### Band gap, density, effective hole mass and formation energy of crystals that contain zinc, calculated values

The table below lists the band gap, density, effective hole mass and formation energy of 9 crystals that contain zinc. I calculated all values with WC in SIESTA. WC usually underestimates band gaps compared with measurement.

```json
[
  {"crystal": "Mg2ZnGeO4", "structure": "R3m", "band gap (eV)": 1.72, "density (g/cm³)": 4.96, "hole mass (mₑ)": 2.36, "formation energy (eV/atom)": -1.982},
  {"crystal": "MgZn3O4", "structure": "Amm2", "band gap (eV)": 1.38, "density (g/cm³)": 4.78, "hole mass (mₑ)": 0.69, "formation energy (eV/atom)": -1.895},
  {"crystal": "Mg2Zn5CdO8", "structure": "Pm", "band gap (eV)": 1.01, "density (g/cm³)": 5.16, "hole mass (mₑ)": 0.67, "formation energy (eV/atom)": -1.762},
  {"crystal": "ZnCdSn2O6", "structure": "R3", "band gap (eV)": 0.98, "density (g/cm³)": 6.91, "hole mass (mₑ)": 2.42, "formation energy (eV/atom)": -1.625},
  {"crystal": "Ca2Zn2S3O", "structure": "Pmm2", "band gap (eV)": 1.64, "density (g/cm³)": 3.81, "hole mass (mₑ)": 0.46, "formation energy (eV/atom)": -1.512},
  {"crystal": "Zn3CdO4", "structure": "P-43m", "band gap (eV)": 0.41, "density (g/cm³)": 6.04, "hole mass (mₑ)": 0.25, "formation energy (eV/atom)": -1.403},
  {"crystal": "MgZn2Cd2S5", "structure": "R3m", "band gap (eV)": 1.64, "density (g/cm³)": 4.01, "hole mass (mₑ)": 0.45, "formation energy (eV/atom)": -0.862},
  {"crystal": "Zn4Si2GeSnN8", "structure": "P1", "band gap (eV)": 1.95, "density (g/cm³)": 5.65, "hole mass (mₑ)": 0.62, "formation energy (eV/atom)": -0.645},
  {"crystal": "Zn2AsI", "structure": "R3m", "band gap (eV)": 0.32, "density (g/cm³)": 5.12, "hole mass (mₑ)": 0.12, "formation energy (eV/atom)": -0.242}
]
```

The effective hole mass and the formation energy tend to move in opposite directions: where the effective hole mass is larger, the formation energy is mostly lower. I note an exception in ZnCdSn2O6 and MgZn3O4: ZnCdSn2O6 has the larger effective hole mass (2.42 mₑ, against 0.69 mₑ for MgZn3O4), while its formation energy of −1.625 eV/atom is higher than the −1.895 eV/atom of MgZn3O4. Split into two groups, the table gives a mean effective hole mass of 1.14 mₑ for the 6 crystals that contain oxygen and 0.40 mₑ for all others. The effective hole mass ranges from 0.12 mₑ for Zn2AsI up to 2.42 mₑ for ZnCdSn2O6.